**Results for films that contain aluminium: surface energy, density of states near the Fermi level and mean nearest-neighbour distance**

The table below lists the surface energy, density of states near the Fermi level and mean nearest-neighbour distance of 11 films that contain aluminium, calculated with PBEsol in GPAW 26.7.0.

| crystal | crystal structure | film | surface energy (J/m²) | DOS within 0.2 eV of the Fermi level (states/eV per atom) | mean nearest-neighbour distance (Å) |
|---|---|---|---|---|---|
| Al2Cu(10-10) | CdI2 type | 7.4 Å | 1.167 | 0.326 | 2.4671 |
| Al2CoNi(110) | P4/mmm | 4.0 Å | 2.164 | 0.848 | 2.4605 |
| LiAlSi(001) | P4/nmm | 6.6 Å | 0.409 | 0.156 | 2.6747 |
| AlAg(11-20) | WC type | 5.8 Å | 1.046 | 0.334 | 2.6315 |
| Ta2AlC(11-20) | R-3m | 6.2 Å | 2.780 | 0.524 | 2.2843 |
| TiAlCoCu(110) | Pmm2 | 6.5 Å | 1.686 | 0.957 | 2.4050 |
| AlCuAg(100) | I4mm | 6.3 Å | 1.523 | 0.400 | 2.5408 |
| AlAs(001) | rock salt | 7.9 Å | 0.618 | 0.539 | 2.5768 |
| Al5Ga(100) | C2/m | 6.0 Å | 1.095 | 0.418 | 2.7989 |
| AlInCu(110) | Fmmm | 4.4 Å | 1.044 | 0.468 | 2.5786 |
| TiAl3(111) | Cu3Au type | 9.1 Å | 1.154 | 0.424 | 2.7182 |

At the top of the range for mean nearest-neighbour distance was Al5Ga(100) with 2.7989 Å. At the bottom was Ta2AlC(11-20) with 2.2843 Å. The surface energy and the mean nearest-neighbour distance mostly moved in opposite directions: where the surface energy was higher, the mean nearest-neighbour distance was usually smaller. Comparing TiAl3(111) with AlAs(001) gave an exception. TiAl3(111) had a higher surface energy, 1.154 J/m² against 0.618 J/m², and still a mean nearest-neighbour distance that was larger, 2.7182 Å against 2.5768 Å.